The following values of surface energy and mean nearest-neighbour distance were obtained by calculation for 13 films with (111) faces. All calculations used PET-MAD-S 1.6 as implemented in UPET.

| crystal | crystal structure | film | surface energy (J/m²) | mean nearest-neighbour distance (Å) |
|---|---|---|---|---|
| Ac3La(111) | Cu3Au type | 15.7 Å | 0.610 | 3.796 |
| YSn3(111) | Cu3Au type | 5.4 Å | 0.559 | 3.120 |
| Au(111) | fcc | 7.1 Å | 0.849 | 2.932 |
| Ag(111) | fcc | 9.6 Å | 0.921 | 2.898 |
| Cs2SeBr6(111) | Fm-3m | 18.5 Å | 0.084 | 2.861 |
| LuGa3(111) | Cu3Au type | 7.2 Å | 1.126 | 2.854 |
| LiAl3(111) | Cu3Au type | 16.3 Å | 0.838 | 2.807 |
| InPd3(111) | Cu3Au type | 6.8 Å | 1.297 | 2.791 |
| AgPt3(111) | Cu3Au type | 9.1 Å | 1.404 | 2.774 |
| Pt3Rh(111) | Cu3Au type | 9.0 Å | 1.796 | 2.721 |
| K2PtBr6(111) | Fm-3m | 11.5 Å | 0.082 | 2.718 |
| Ir(111) | fcc | 8.9 Å | 2.455 | 2.681 |
| PbF2(111) | fluorite | 13.8 Å | 0.284 | 2.464 |

The largest mean nearest-neighbour distance in the table is that of Ac3La(111), at 3.796 Å, and the smallest is that of PbF2(111), at 2.464 Å. Within this set, the mean nearest-neighbour distance gives no clear indication of the surface energy. With a mean nearest-neighbour distance of 2.721 Å, Pt3Rh(111) is close to K2PtBr6(111) (2.718 Å). The surface energy of the two is nonetheless quite different, 1.796 J/m² for Pt3Rh(111) and 0.082 J/m² for K2PtBr6(111).